### Crystals of space group R3m: elastic constant C11 and elastic constant C13

We used MACE with MACE-MPA-0 to calculate the elastic constant C11 and elastic constant C13 of 8 crystals of space group R3m. The table shows what came out. Unlike the other columns, the mean atomic mass is taken from the formula and not from the calculations.

| crystal | mean atomic mass (u) | C11 (GPa) | C13 (GPa) |
|---|---|---|---|
| HfTi2V2N5 | 44.6 | 379 | 182 |
| TaNb2Co8Mo | 77.8 | 335 | 164 |
| Al6GaAs6P | 50.9 | 142 | 51 |
| GdYO2 | 69.5 | 135 | 50 |
| In7As2P5 | 79.2 | 105 | 40 |
| Al8Sb4As3P | 59.9 | 104 | 39 |
| AlGaIn3As5 | 81.6 | 93 | 32 |
| NaSbTeSe | 87.8 | 58 | 18 |

Here the elastic constant C11 and the elastic constant C13 put the crystals in the same order, without a single exception. For the 4 crystals in the table that contain arsenic, the mean elastic constant C13 comes to 40 GPa. For all the others it is 104 GPa. Looking at the elastic constant C13, the two ends are HfTi2V2N5 (182 GPa) and NaSbTeSe (18 GPa).